Calculations with PET-OMat-S in UPET gave the density and volume per atom shown here. The table contains 8 crystals of four elements. No calculation was needed for the mean atomic mass. The formula determines it.

```
crystal,density (g/cm³),mean atomic mass (u),volume per atom (Å³)
YSc8AlN10 (Cmmm),4.392,31,11.64
ZrHf2TiO8 (I-42m),7.742,52,11.15
In4SbAsP2 (Cm),5.027,90,29.64
KAlSiO4 (P31c),2.508,23,14.96
Li2AlCuAs2 (R3m),4.087,42,17.22
ZnIn2Te3Se (Cm),5.320,108,33.74
Ta2Al4CuPt (Cmmm),9.585,91,15.77
MgCdC2O6 (R-3),3.956,26,10.78
```

The volume per atom ranges from 10.78 Å³ for MgCdC2O6 to 33.74 Å³ for ZnIn2Te3Se. Crystals with a higher mean atomic mass mostly have a larger volume per atom as well. This is a tendency, and exceptions occur. Against the trend, the volume per atom of ZrHf2TiO8 is smaller than that of KAlSiO4, at 11.15 Å³ against 14.96 Å³. This holds although the mean atomic mass of ZrHf2TiO8 is higher, at 52 u against 23 u. The mean atomic mass is almost equal for In4SbAsP2 (90 u) and Ta2Al4CuPt (91 u). The volume per atom is 29.64 Å³ for In4SbAsP2 and 15.77 Å³ for Ta2Al4CuPt. The mean volume per atom is 12.30 Å³ for the 3 crystals that contain oxygen. It is 21.60 Å³ for the remaining crystals.

Calculations of this kind do not show whether all of these crystals can be made. Some of them exist only on paper.